### Worked example: maximum gap near the Fermi level and substitution energy of aluminium-doped crystals

The maximum gap near the Fermi level and substitution energy of 8 aluminium-doped crystals were calculated with LDA in VASP, and the results are collected in the following table.

| crystal | crystal structure | defect | max. gap near the Fermi level (eV) | substitution energy (eV) |
|---|---|---|---|---|
| SiO2 | I-42d | Al-doped, +1% biaxial strain in the (001) plane, cell of 24 atoms | 5.356 | 2.698 |
| LuScO3 | P3m1 | Al-doped, cell of 30 atoms | 3.740 | 1.986 |
| HfNiSn | half-Heusler | Al-doped, cell of 24 atoms | 0.443 | 0.943 |
| Si3Ge | P3m1 | Al-doped, cell of 36 atoms | 0.249 | 0.600 |
| SiGe | I-4m2 | Al-doped, cell of 30 atoms | 0.336 | 0.570 |
| Ga4AsP3 | P-4m2 | Al-doped, cell of 32 atoms | 1.245 | -0.310 |
| GeSe | – | Al-doped, sheet, cell of 32 atoms | 0.379 | -0.541 |
| GaIn3N4 | Pm | Al-doped, cell of 32 atoms | 0.232 | -1.770 |

If we order the crystals by substitution energy, the maximum gap near the Fermi level mostly increases along the list, so a higher substitution energy tends to come with a larger maximum gap near the Fermi level. Al-doped Si3Ge and Al-doped Ga4AsP3 go against this tendency. Al-doped Si3Ge has the higher substitution energy (0.600 eV against -0.310 eV), yet its maximum gap near the Fermi level is smaller: 0.249 eV against 1.245 eV. In what follows the defects are neutral, and the energies assume that atoms are exchanged with the pure elements.